For 10 films with (100) faces that contain oxygen, the electron affinity and band gap listed here were calculated with PBEsol, using GPAW 26.7.0. Before these calculations, the structures were relaxed with another method, r2SCAN.

| crystal | crystal structure | film | electron affinity (eV) | band gap (eV) |
|---|---|---|---|---|
| SnSiO4(100) | P-42_1m | 6.8 Å | 5.4 | 2.0 |
| CdSeO4(100) | Pmn2_1 | 6.6 Å | 5.4 | 2.4 |
| ZrHfTi2O8(100) | Imm2 | 10.1 Å | 5.4 | 1.8 |
| Ga2O3(100) | C2/m | 11.9 Å | 5.1 | 2.1 |
| HfSnO4(100) | P2_1/m | 11.3 Å | 5.0 | 2.0 |
| SiO2(100) | rutile | 6.3 Å | 3.9 | 4.7 |
| SiGeO4(100) | P2_1 | 4.3 Å | 3.7 | 4.4 |
| Li2GeO3(100) | Cmc2_1 | 14.5 Å | 2.3 | 3.8 |
| LaLuO3(100) | P2_1/m | 11.9 Å | 2.0 | 3.3 |
| CaSO4(100) | Cmcm | 10.5 Å | 1.7 | 5.6 |

In general, a larger band gap goes with a smaller electron affinity, though not in every case. Against this tendency, SiO2(100) has a larger band gap than LaLuO3(100) (4.7 eV against 3.3 eV) but a larger electron affinity (3.9 eV against 2.0 eV).